Computed maximum shift of a host atom, outward shift of the neighbours and density of states near the Fermi level of selected iridium vacancies

The calculations used r2SCAN as implemented in VASP 6.6.1. They were carried out for 13 iridium vacancies. The table gives the resulting maximum shift of a host atom, outward shift of the neighbours and density of states near the Fermi level.

<table>
<tr><th>crystal</th><th>crystal structure</th><th>defect</th><th>max. shift of a host atom (Å)</th><th>mean outward shift of neighbours (Å)</th><th>DOS within 0.4 eV of the Fermi level (states/eV per atom)</th></tr>
<tr><td>IrRuO4</td><td>P-42_1m</td><td>Ir vacancy, cell of 23 atoms</td><td>0.234</td><td>0.15</td><td>0.5</td></tr>
<tr><td>HfIr3</td><td>Cu3Au type</td><td>Ir vacancy, cell of 31 atoms</td><td>0.049</td><td>-0.01</td><td>0.7</td></tr>
<tr><td>Cu7Ir</td><td>P4/mmm</td><td>Ir vacancy, cell of 31 atoms</td><td>0.044</td><td>-0.04</td><td>0.5</td></tr>
<tr><td>Nb3Ir</td><td>Pm-3n</td><td>Ir vacancy, cell of 31 atoms</td><td>0.015</td><td>0.01</td><td>0.8</td></tr>
<tr><td>Ir2RuSi6</td><td>P-3m1</td><td>Ir vacancy, cell of 35 atoms</td><td>0.843</td><td>-0.19</td><td>0.3</td></tr>
<tr><td>PtIr</td><td>R-3m</td><td>Ir vacancy, cell of 31 atoms</td><td>0.089</td><td>-0.02</td><td>1.3</td></tr>
<tr><td>TiIrO4</td><td>P-42_1m</td><td>Ir vacancy, cell of 23 atoms</td><td>0.194</td><td>0.11</td><td>0.5</td></tr>
<tr><td>Ir</td><td>fcc</td><td>Ir vacancy, cell of 35 atoms</td><td>0.034</td><td>-0.03</td><td>1.0</td></tr>
<tr><td>ScIr2</td><td>cubic Laves</td><td>Ir vacancy, cell of 23 atoms</td><td>0.037</td><td>-0.03</td><td>0.7</td></tr>
<tr><td>PtIr7</td><td>Cmmm</td><td>Ir vacancy (site 3 of 4), cell of 31 atoms</td><td>0.055</td><td>-0.03</td><td>1.0</td></tr>
<tr><td>Al2RhIr</td><td>P4/mmm</td><td>Ir vacancy, cell of 31 atoms</td><td>0.121</td><td>-0.12</td><td>0.2</td></tr>
<tr><td>CuIr</td><td>P4/mmm</td><td>Ir vacancy, cell of 31 atoms</td><td>0.066</td><td>-0.03</td><td>1.3</td></tr>
<tr><td>YIr2</td><td>cubic Laves</td><td>Ir vacancy, cell of 23 atoms</td><td>0.053</td><td>0.01</td><td>0.7</td></tr>
</table>

A crystal's density of states near the Fermi level gives no clear hint of its outward shift of the neighbours in this set. No crystal in the table exceeds the outward shift of the neighbours of the Ir vacancy in IrRuO4, which is 0.15 Å. None falls below that of the Ir vacancy in Ir2RuSi6, which is -0.19 Å.